The following values of ionisation energy and minimum direct gap were obtained from PBE+D3 calculations in GPAW 26.7.0 for 9 films that contain selenium. Prior to the calculations, each crystal structure had been relaxed with PBE.

```
crystal          crystal structure                    film  ionisation energy (eV)  minimum direct gap (eV)
Si2SeO3(001)                     –  7 Å, Se at the surface                   6.440                      2.4
MgZnSe2(11-20)                P3m1                   8.3 Å                   6.048                      2.4
Cd2TeSe(11-20)                P3m1                   6.8 Å                   5.622                      1.6
Zn2SeS(10-10)               P6_3mc                  10.3 Å                   5.609                      1.4
Zn2TeSe(11-20)                P3m1                   8.4 Å                   5.551                      1.9
CdHgTeSe(11-20)                R3m                   4.6 Å                   5.299                      1.8
BaSeS(010)                      Cc                   4.9 Å                   5.257                      1.7
CuAgGeSe3(010)                  Cm                   8.2 Å                   5.100                      0.6
InCuSe2(110)                 I-42d                   4.2 Å                   5.068                      1.3
```

Of all crystals listed, Si2SeO3(001) has the highest ionisation energy (6.440 eV), while InCuSe2(110) has the lowest (5.068 eV). On the whole, a larger minimum direct gap goes together with a higher ionisation energy in this table. An exception is found in Zn2TeSe(11-20) and Cd2TeSe(11-20): although the minimum direct gap of Zn2TeSe(11-20) is larger (1.9 eV against 1.6 eV), its ionisation energy is lower than that of Cd2TeSe(11-20) (5.551 eV against 5.622 eV).